Using VASP at the SCAN level, we obtain the band gap, volume per atom and density for 10 crystals that contain magnesium. The table below summarizes them.

| crystal | structure | band gap (eV) | volume per atom (Å³) | density (g/cm³) |
|---|---|---|---|---|
| MgSiO3 | Cmcm | 6.03 | 8.059 | 4.14 |
| MgAl2SnO6 | R32 | 2.21 | 9.434 | 5.16 |
| Li2MgMnPd4 | R-3m | 0.00 | 13.991 | 7.70 |
| MgNi2Sn | Heusler | 0.00 | 14.008 | 7.72 |
| MgTiN2 | R-3m | 0.60 | 9.719 | 4.28 |
| Mg3ZnN | Pm-3m | 0.00 | 15.156 | 3.34 |
| CaMgCo4S8 | F-43m | 1.42 | 17.512 | 3.77 |
| MgZrN2 | R-3m | 1.42 | 11.398 | 5.23 |
| MgHfN2 | R-3m | 1.56 | 11.020 | 8.69 |
| NaMg14Ta | P-6m2 | 0.00 | 22.099 | 2.56 |

We see a steady rise in the band gap when a single element moves down its group: MgTiN2 0.60 eV, MgZrN2 1.42 eV, MgHfN2 1.56 eV. The band gap and the volume per atom largely run against each other: where the band gap is larger, the volume per atom is usually smaller. One exception concerns CaMgCo4S8 and Li2MgMnPd4: CaMgCo4S8 has the larger band gap, 1.42 eV compared with 0.00 eV, but its volume per atom, 17.512 Å³, is larger than the 13.991 Å³ of Li2MgMnPd4.